Calculated mean nearest-neighbour distance and minimum direct gap of sheets that contain germanium

All entries are calculated values: the mean nearest-neighbour distance and minimum direct gap of 8 sheets that contain germanium, computed with rev-vdW-DF2 using Quantum ESPRESSO 7.5.

```json
[
  {"crystal": "HgGeSe2", "form": "single layer", "mean nearest-neighbour distance (Å)": 2.62, "minimum direct gap (eV)": 0.218},
  {"crystal": "GeSb2Te4", "form": "single layer", "mean nearest-neighbour distance (Å)": 2.97, "minimum direct gap (eV)": 0.569},
  {"crystal": "Sc2GeTe2Se2", "form": "single layer", "mean nearest-neighbour distance (Å)": 2.72, "minimum direct gap (eV)": 0.651},
  {"crystal": "Ge2TeSe", "form": "2 layers", "mean nearest-neighbour distance (Å)": 2.68, "minimum direct gap (eV)": 0.820},
  {"crystal": "Sc2Ge2Se5", "form": "single layer", "mean nearest-neighbour distance (Å)": 2.72, "minimum direct gap (eV)": 1.009},
  {"crystal": "GeSe", "form": "parallel, Ge over Se", "mean nearest-neighbour distance (Å)": 2.55, "minimum direct gap (eV)": 1.853},
  {"crystal": "MgSi2GeO6", "form": "2 layers", "mean nearest-neighbour distance (Å)": 1.83, "minimum direct gap (eV)": 2.121},
  {"crystal": "ZnGeCl6", "form": "2 layers", "mean nearest-neighbour distance (Å)": 2.35, "minimum direct gap (eV)": 2.315}
]
```

Among these crystals, GeSb2Te4 has the largest mean nearest-neighbour distance (2.97 Å) and MgSi2GeO6 the smallest mean nearest-neighbour distance (1.83 Å). Mean nearest-neighbour distance and minimum direct gap are negatively correlated in this set: crystals whose mean nearest-neighbour distance is larger mostly have a smaller minimum direct gap. Compared with HgGeSe2, Sc2Ge2Se5 combines a larger mean nearest-neighbour distance (2.72 Å versus 2.62 Å) with a larger minimum direct gap (1.009 eV versus 0.218 eV), contrary to the tendency stated above.